# Elemental crystals: elastic constant C33, Debye temperature, shear modulus and elastic constant C11

The table below lists the elastic constant C33, Debye temperature, shear modulus and elastic constant C11 of 6 elemental crystals, all calculated with optB86b-vdW in VASP.

```
crystal,structure,C33 (GPa),elastic Debye temperature (K),shear modulus (GPa),C11 (GPa)
Os,hcp,848.9,470.8,266,760.13
Ru,hcp,682.4,566.6,208,602.86
Si,I4/mmm,185.2,545.5,46,139.51
Ge,P6_3/mmc,142.0,325.1,41,120.15
Ge,I4/mmm,116.0,280.6,29,90.37
Sn,P6_3/mmc,84.5,197.9,21,71.43
```

If you sort by elastic constant C11, Os comes out on top with 760.13 GPa and Sn at the bottom with 71.43 GPa. Every crystal holds the same position whether you rank by elastic constant C11 or by elastic constant C33.